**Bulk moduli in crystals that contain lithium**

The table holds calculated bulk moduli. It covers 6 crystals that contain lithium. The calculations used r2SCAN+rVV10 in the unnamed plane-wave code. Unlike the other columns, the mean atomic mass follows from the formula.

```
crystal,structure,mean atomic mass (u),bulk modulus (GPa)
LiI,rock salt,66.92,23
LiInTe2,chalcopyrite,94.24,28
Li2Te,antifluorite,47.16,28
Li2Se,antifluorite,30.95,36
Li2O,antifluorite,9.96,89
LiMn2O4,spinel,25.83,164
```

The bulk modulus ranges from 23 GPa for LiI to 164 GPa for LiMn2O4. In most cases a higher mean atomic mass goes with a lower bulk modulus. This is a tendency, not a law. An exception: LiInTe2 has a higher mean atomic mass than LiI (94.24 u against 66.92 u). Its bulk modulus is higher all the same (28 GPa against 23 GPa).